This report covers 15 crystals of three elements. Their elastic constant C11, elastic constant C44 and elastic constant C33 were obtained from HSE06 calculations carried out with the unnamed plane-wave code. The mean atomic mass is included for reference and is simply worked out from the formula of each crystal.

```
crystal   structure  C11 (GPa)  mean atomic mass (u)  C44 (GPa)  C33 (GPa)
BaMgSi3       I-4m2         70                 49.18       12.9      59.84
AlGaSe5         I-4         51                 70.22       18.1      90.01
KInSe2         R-3m         72                 77.97       20.5      66.68
ZrCdN2         P3m1        325                 57.91       30.1     343.07
In4CuPd      P4/mmm        114                104.87       33.1     125.60
In4CoPd      P4/mmm        138                104.11       36.0     136.57
Ca2Ti2O5     P4/mmm        348                 28.43       42.5     188.81
LaAlGa        P-6m2        163                 78.54       57.8      98.91
Sr4CaO5        I4/m        181                 47.06       60.3     180.44
Ti3Co4Pt       R-3m        367                 71.80       72.0     355.30
NiPd2Sn      P4/mmm        236                 97.56       73.7     243.28
RuMoGe        P-6m2        461                 89.88       76.4     526.66
HfTaGe       I4/mmm        220                144.02       90.1     328.75
Al10WMo        P312        262                 45.80      118.4     303.77
AlRu3Mo2     P4/mmm        434                 87.02      172.8     384.26
```

Sorted from the highest elastic constant C33 to the lowest elastic constant C33, the list starts with RuMoGe at 526.66 GPa and ends with BaMgSi3 at 59.84 GPa. Most crystals with a higher elastic constant C11 also show a higher elastic constant C33, but this holds as a tendency rather than a rule. Compare Ca2Ti2O5 with HfTaGe. Although Ca2Ti2O5 has a higher elastic constant C11 (348 GPa versus 220 GPa), its elastic constant C33 is lower (188.81 GPa versus 328.75 GPa). Averaged over the 3 crystals that contain molybdenum, the elastic constant C33 is 404.90 GPa. For the remaining crystals the average is 184.77 GPa.